Crystals of three elements compared by net spin moment per atom, volume per atom and formation energy

Calculated values of net spin moment per atom, volume per atom and formation energy for 16 crystals of three elements are collected in the table. The calculations used PBE+U in VASP 6.6.1. The column of mean atomic mass follows from the formula alone.

```
crystal	net moment per atom (μB)	volume per atom (Å³)	formation energy (eV/atom)	mean atomic mass (u)
Mn3Cr3O8 (P-1)	0.071	11.40	-2.252	32.1
CdCo3O4 (R-3c)	0.000	11.58	-1.021	44.2
Eu3GaCo3 (Cmcm)	2.741	21.88	-0.016	100.3
Li2Cr4O7 (C2/c)	0.000	11.13	-2.090	25.7
VTlO2 (P2_12_12_1)	0.500	17.84	-1.778	71.8
Zn5Ni3O8 (P3m1)	0.375	12.30	-1.485	39.4
Na2FeF5 (C2/c)	0.000	13.99	-2.877	24.6
NiAg3F6 (Fm-3m)	0.100	14.50	-1.528	49.6
Mg3Mn9O16 (C2)	0.179	11.45	-2.274	29.4
Cs2Cr6O13 (C2/m)	0.571	13.30	-1.966	37.4
V4Cu2O9 (P-3c1)	0.267	10.37	-2.019	31.7
EuSc2Se4 (Pnma)	1.000	24.90	-2.086	79.7
Gd4Pd4Ge3 (C2/c)	2.670	20.75	-0.870	115.7
GdFeO3 (Pnma)	0.000	11.85	-2.832	52.2
Gd6Mg7Cu16 (Fm-3m)	1.574	18.07	-0.146	73.5
Gd6CdPd7 (R-3)	3.145	22.12	-0.771	128.6
```

As a rule, a higher formation energy goes with a higher mean atomic mass in this table. Compare CdCo3O4 with EuSc2Se4: CdCo3O4 has the higher formation energy, -1.021 eV/atom against -2.086 eV/atom, and still its mean atomic mass (44.2 u) is lower than that of EuSc2Se4 (79.7 u). A clear contrast appears between Li2Cr4O7 and EuSc2Se4: nearly equal in formation energy (-2.090 eV/atom, -2.086 eV/atom), they differ in mean atomic mass (25.7 u, 79.7 u). Looking at the formation energy alone, the range runs from -2.877 eV/atom for Na2FeF5 to -0.016 eV/atom for Eu3GaCo3.